The density and mean nearest-neighbour distance given here for 12 crystals of space group P4/mmm are calculated values, obtained with PBEsol in the unnamed plane-wave code. The column of mean atomic mass is taken from the formulae and does not depend on the calculations.

\begin{tabular}{lrrr}
\hline
crystal & density (g/cm³) & mean nearest-neighbour distance (Å) & mean atomic mass (u) \\
\hline
NaTlSn2I6 & 4.49 & 3.29 & 122.6 \\
CuGeTe2 & 7.26 & 2.80 & 97.8 \\
TaV & 12.50 & 2.68 & 115.9 \\
TiTaRu2 & 12.11 & 2.66 & 107.7 \\
Ti2CuRu & 7.70 & 2.63 & 65.1 \\
Al2NiPt & 9.81 & 2.53 & 76.9 \\
MnAlNi2 & 7.09 & 2.50 & 49.8 \\
Al10Ni3Rh2 & 4.63 & 2.47 & 43.4 \\
Ba2HfPbO6 & 8.40 & 2.26 & 75.6 \\
TiTa3C4 & 12.37 & 2.17 & 79.8 \\
KScSn2O6 & 5.44 & 2.15 & 41.7 \\
SrTi3O6 & 4.80 & 2.06 & 32.7 \\
\hline
\end{tabular}

Among the crystals listed, NaTlSn2I6 has the largest mean nearest-neighbour distance, at 3.29 Å, and SrTi3O6 the smallest, at 2.06 Å. A higher mean atomic mass is in general accompanied by a larger mean nearest-neighbour distance.

The tendency is not followed by TiTa3C4 and Ti2CuRu. Although the mean atomic mass of TiTa3C4 is higher (79.8 u against 65.1 u), its mean nearest-neighbour distance is smaller than that of Ti2CuRu (2.17 Å against 2.63 Å). A further exception is formed by Ba2HfPbO6 and MnAlNi2: Ba2HfPbO6 has the higher mean atomic mass of the two (75.6 u against 49.8 u), yet its mean nearest-neighbour distance is smaller than that of MnAlNi2 (2.26 Å against 2.50 Å).